This table contains 16 crystals with the Heusler structure that contain palladium and their minimum optical phonon frequency and density, each calculated with PBEsol in GPAW 26.7.0.

```
crystal  min. optical phonon at Γ (cm⁻¹)  density (g/cm³)
LiAl2Pd                            197.2            4.990
Li2CdPd                             94.3            6.572
LiGa2Pd                            145.6            7.412
LiPdSn2                             77.3            7.822
LiIn2Pd                            125.1            8.249
LiGaPd2                            146.1            8.982
LiCdPd2                            130.6            9.137
LiPd2Sn                            120.0            9.170
LiAgPd2                            127.8            9.227
Co2PdGe                            151.3           10.028
Ni2PdSn                            158.0           10.485
LiPd2Bi                             93.2           10.593
AgPd2Ru                            139.1           11.569
ZnPd2Bi                             95.1           11.777
AgPd2Bi                            106.4           12.446
AgAuPd2                            126.0           13.583
```

LiAl2Pd shows the highest minimum optical phonon frequency, 197.2 cm⁻¹, while LiPdSn2 shows the lowest minimum optical phonon frequency, 77.3 cm⁻¹. Sorting by the minimum optical phonon frequency does not bring the density into any recognizable order.